# Point defects in crystals that contain selenium: density of states near the Fermi level and maximum shift of a host atom

The table gives calculated values for 7 point defects in crystals that contain selenium. It shows the density of states near the Fermi level and maximum shift of a host atom. We used PBE in Quantum ESPRESSO for all of them.

```
crystal    crystal structure                               defect  DOS within 0.4 eV of the Fermi level (states/eV per atom)  max. shift of a host atom (Å)
Ba2CuSeO2             P4/mmm    Ba interstitial, cell of 25 atoms                                                        0.1                          2.794
Cd2SeS                  R-3m          S vacancy, cell of 27 atoms                                                        0.1                          0.248
TiSnSeS3                Ima2         Sn vacancy, cell of 23 atoms                                                        0.2                          2.144
PtTeSe                  P3m1  Pt-on-Te antisite, cell of 27 atoms                                                        0.3                          0.426
Cr2TeSe                P-3m1  Se-on-Te antisite, cell of 32 atoms                                                        0.5                          0.115
PdSe2                   Pa-3  Se-on-Pd antisite, cell of 24 atoms                                                        0.5                          0.146
LaSe               rock salt         Se vacancy, cell of 31 atoms                                                        0.7                          0.020
```

Crystals with a higher density of states near the Fermi level mostly have a smaller maximum shift of a host atom. This is a trend, not a strict rule. The trend does not hold for the Sn vacancy in TiSnSeS3 and the S vacancy in Cd2SeS. The Sn vacancy in TiSnSeS3 has a density of states near the Fermi level of 0.2 states/eV per atom and the S vacancy in Cd2SeS one of 0.1 states/eV per atom. Still, the maximum shift of a host atom of the Sn vacancy in TiSnSeS3 is larger: 2.144 Å against 0.248 Å.